### Crystals that contain indium: minimum direct gaps

This table collects calculated minimum direct gaps for 11 crystals that contain indium, obtained with WC in ABINIT. Before these calculations, the structures were relaxed with a different method, PBEsol. The column for mean atomic mass follows from the formula of each crystal and does not depend on the calculations.

| crystal | structure | minimum direct gap (eV) | mean atomic mass (u) |
|---|---|---|---|
| InAlSb2 | P-4m2 | 0.44 | 96 |
| AlInAs2 | P-4m2 | 0.60 | 73 |
| InAgW2O8 | P2 | 1.33 | 60 |
| InCuW2O8 | P2 | 0.68 | 56 |
| GaInN2 | C2/m | 0.46 | 53 |
| AlInP2 | P-4m2 | 1.64 | 51 |
| GaInCu2O4 | P-3m1 | 0.94 | 47 |
| ScInN2 | C2/m | 1.44 | 47 |
| YSc2InN4 | P2/m | 0.72 | 44 |
| AlInO3 | R3m | 2.40 | 38 |
| Al2GaInN4 | P-42m | 1.91 | 37 |

The mean atomic mass and the minimum direct gap tend to move in opposite directions: a higher mean atomic mass usually goes with a smaller minimum direct gap. Compared with YSc2InN4, AlInP2 has a higher mean atomic mass (51 u against 44 u) but a larger minimum direct gap (1.64 eV against 0.72 eV), which runs against the trend. Among these crystals, the minimum direct gap is largest for AlInO3 (2.40 eV) and smallest for InAlSb2 (0.44 eV).